**Crystals of three elements: density, net spin moment per atom, degree of spin polarisation near the Fermi level and formation energy**

The table lists density, net spin moment per atom, degree of spin polarisation near the Fermi level and formation energy for 11 crystals of three elements. All values were calculated with PBEsol in VASP.

```
crystal    structure  density (g/cm³)  net moment per atom (μB)  degree of spin polarisation (%)  formation energy (eV/atom)
Co3Pt2Re3       Amm2           17.704                     0.551                            11.71                      -0.047
FeSiPb          Ima2            9.878                     0.424                            20.90                       0.227
MnCuPt          P3m1           12.961                     1.225                            28.06                       0.030
V2Zn5Pt         C222            9.384                     0.343                            42.05                      -0.051
Li6CoAs2       P-62m            3.222                     0.063                            43.71                      -0.217
ErZrHf2         Pmm2           11.099                     0.636                            44.67                       0.055
FeNiO2        P4/mmm            6.572                     1.403                            58.02                      -0.731
Fe3CoPt2        P3m1           13.326                     1.727                            64.56                       0.071
ErTiC4          Pmmm            7.885                     0.397                            69.83                      -0.013
TiNbO4          R-3m            5.867                     0.165                            91.97                      -2.726
TiVO4           R-3m            5.074                     0.167                           100.00                      -2.528
```

Where the density is higher, the net spin moment per atom is mostly larger too. Co3Pt2Re3 and FeNiO2 go against this tendency. Co3Pt2Re3 has the higher density of the two (17.704 g/cm³ against 6.572 g/cm³). Yet its net spin moment per atom is smaller: 0.551 μB against 1.403 μB. For Fe3CoPt2 the net spin moment per atom is 1.727 μB, the largest value here. For Li6CoAs2 it is 0.063 μB, the smallest value. Of the crystals listed, 3 contain iron. Their mean net spin moment per atom is 1.185 μB, against 0.443 μB for the others.